### Computed Poisson's ratio and Debye temperature for a set of crystals of two elements

We start with 15 crystals of two elements. Their Poisson's ratio and Debye temperature were calculated with PBE+D3 in CP2K, and the table shows the results.

```
crystal             Poisson's ratio  elastic Debye temperature (K)
LaPb3 (Cu3Au type)             0.32                            150
CdSe (zinc blende)             0.37                            174
SiC (wurtzite)                 0.16                           1164
NaCl (rock salt)               0.24                            312
SiC (P6_3mc)                   0.16                           1168
GaP (zinc blende)              0.24                            424
GaN (rock salt)                0.22                            706
LiBr (zinc blende)             0.37                            168
ZnO (wurtzite)                 0.37                            380
InP (zinc blende)              0.29                            287
LaIn3 (Cu3Au type)             0.26                            223
BAs (zinc blende)              0.13                            676
CuBr (zinc blende)             0.40                            176
SiC (zinc blende)              0.16                           1169
CdTe (zinc blende)             0.36                            153
```

The Debye temperature is highest for SiC (zinc blende) (1169 K) and lowest for LaPb3 (150 K). Crystals with a higher Debye temperature tend to have a lower Poisson's ratio, although the trend is not strict. Not every pair follows this pattern. Compare CuBr and LaPb3: CuBr has the higher Debye temperature, 176 K to 150 K, and still its Poisson's ratio, 0.40, is higher than the 0.32 of LaPb3. ZnO and LaIn3 likewise do not follow this pattern. With 380 K, ZnO has a higher Debye temperature than LaIn3, which has 223 K, but the Poisson's ratio of ZnO (0.37) is higher than that of LaIn3 (0.26).